The table below lists the maximum atomic spin moments of 12 crystals of three elements, calculated with vdW-DF2 in SIESTA. The structures used here come from an earlier relaxation with PBEsol, not with the method used for these values. I added the mean atomic mass for comparison. It comes from the formula, not from the calculations.

| crystal | mean atomic mass (u) | max. spin moment of an atom (μB) |
|---|---|---|
| TiTa3O8 (P2/m) | 59.9 | 0.427 |
| Fe3Co4Ni5 (P4/mmm) | 58.1 | 2.858 |
| Co3Cu3Bi2 (Amm2) | 98.2 | 1.457 |
| Al2Ni9Ge (P-3m1) | 54.6 | 0.176 |
| Li2FeO3 (Cmc2_1) | 19.6 | 2.811 |
| Mn2SeS (P3m1) | 55.2 | 4.635 |
| CaHfNi10 (P6/mmm) | 67.1 | 0.173 |
| Al2Co3Cu3 (Amm2) | 52.7 | 0.943 |
| VSi3C4 (P3m1) | 22.9 | 0.673 |
| CrCuSe2 (R3m) | 68.4 | 2.942 |
| Na2FeO3 (Cmc2_1) | 25.0 | 2.773 |
| HfTi3Se8 (Cmmm) | 79.5 | 0.479 |

Mn2SeS has the largest maximum atomic spin moment in the table, 4.635 μB, and CaHfNi10 the smallest, 0.173 μB. In this table, the maximum atomic spin moment and the mean atomic mass are not related in any clear way. On average, the maximum atomic spin moment is 2.814 μB for the 3 crystals that contain iron and 1.323 μB for the remaining ones. With maximum atomic spin moments of 2.858 μB and 2.811 μB, Fe3Co4Ni5 and Li2FeO3 hardly differ in this respect. In mean atomic mass, though, they are clearly apart: 58.1 u for Fe3Co4Ni5 and 19.6 u for Li2FeO3.